The table lists elastic constant C33, estimated Vickers hardness and volume per atom for 12 crystals that contain phosphorus. All values were calculated with PBEsol in VASP 6.6.1.

```
crystal      structure  C33 (GPa)  estimated Vickers hardness (GPa)  volume per atom (Å³)
Al2InPN2          P3m1     257.83                               7.6                 15.17
Al4P3N             R3m     213.30                               6.7                 17.77
Al6P5N            P31m     196.38                               7.4                 18.31
In2PN            P-4m2     117.38                               5.4                 20.02
GaP           wurtzite     188.31                               7.9                 20.06
Al5As3P2         I-4m2     115.06                               6.3                 21.90
Ga4SbAs2P         P3m1     144.47                               5.7                 23.43
Al3SbAsP          P3m1     135.01                               5.5                 24.06
Ga2In3As2P3        R3m     132.07                               5.2                 24.33
AlIn4As2P3         R3m     123.56                               4.8                 25.42
Ga2InSb2P        I-4m2      83.80                               4.2                 27.36
In6SbAs2P3       P-4m2      81.50                               4.1                 27.77
```

Estimated Vickers hardness and volume per atom tend to move in opposite directions. Where the estimated Vickers hardness is higher, the volume per atom is mostly smaller. Take GaP and Al4P3N. GaP has the higher estimated Vickers hardness, 7.9 GPa against 6.7 GPa. But its volume per atom is larger, 20.06 Å³ against 17.77 Å³.